Crystals that contain cerium: volume per atom and band gap

For 11 crystals that contain cerium, we calculated the volume per atom and band gap with r2SCAN in VASP, and the results are gathered in the table below. We should keep in mind that the mean atomic mass comes from the formula alone, not from the calculations.

```
crystal                    volume per atom (Å³)  band gap (eV)  mean atomic mass (u)
CeIr3 (R-3m)                               17.8           0.00                179.19
CeSn3 (Cu3Au type)                         25.8           0.00                124.06
Ce2GaSb4As (I4mm)                          24.7           0.00                113.99
CeHf3Si4 (Pm)                              18.4           0.00                 98.49
CeTeO (half-Heusler)                       25.1           0.82                 94.57
BaCeO3 (cubic perovskite)                  17.5           2.58                 65.09
Ce3HfO8 (Pm-3m)                            12.7           2.10                 60.57
Ce3HfO8 (P4/mmm)                           12.7           2.12                 60.57
Ce2CuO4 (I4/mmm)                           13.3           0.00                 58.25
BaSrCeSnO6 (Pmmm)                          15.5           2.54                 57.98
Sr2CeSnO6 (P4/mmm)                         15.2           2.65                 53.01
```

If we separate out the 7 crystals that contain oxygen, their band gap averages 1.83 eV. For the rest, the average is 0.00 eV. Crystals with a larger band gap mostly have a lower mean atomic mass, although this is a tendency rather than a strict rule. Compare CeTeO with Ce2CuO4. Although the band gap of CeTeO (0.82 eV) is larger than that of Ce2CuO4 (0.00 eV), the mean atomic mass of CeTeO (94.57 u) is higher than that of Ce2CuO4 (58.25 u).